## Crystals that contain platinum and their volume per atom, density and density of states at the Fermi level

Here we compare 6 crystals that contain platinum. For each, the table gives the volume per atom, density and density of states at the Fermi level. These were calculated with PBE+D3(BJ), using GPAW.

```
crystal              volume per atom (Å³)  density (g/cm³)  DOS at the Fermi level (states/eV per atom)
PtTeS (P-6m2)                        20.5             9.59                                        0.587
PtMoTeSe3 (P3m1)                     20.9             8.69                                        0.443
PtSn2Te3SeS2 (P3m1)                  24.4             7.25                                        0.321
NbPtSe2S2 (P2/m)                     20.4             6.93                                        0.731
TaPtS4 (P2/m)                        19.1             7.32                                        0.651
PtSnSe4 (C2/m)                       22.8             7.65                                        0.119
```

Crystals with a larger volume per atom mostly have a lower density of states at the Fermi level. This is a tendency, not a strict rule. One exception is PtSn2Te3SeS2 against PtSnSe4. PtSn2Te3SeS2 has the larger volume per atom (24.4 Å³ against 22.8 Å³). Yet its density of states at the Fermi level is higher: 0.321 states/eV per atom against 0.119 states/eV per atom. The largest volume per atom in the table is that of PtSn2Te3SeS2. The smallest is that of TaPtS4.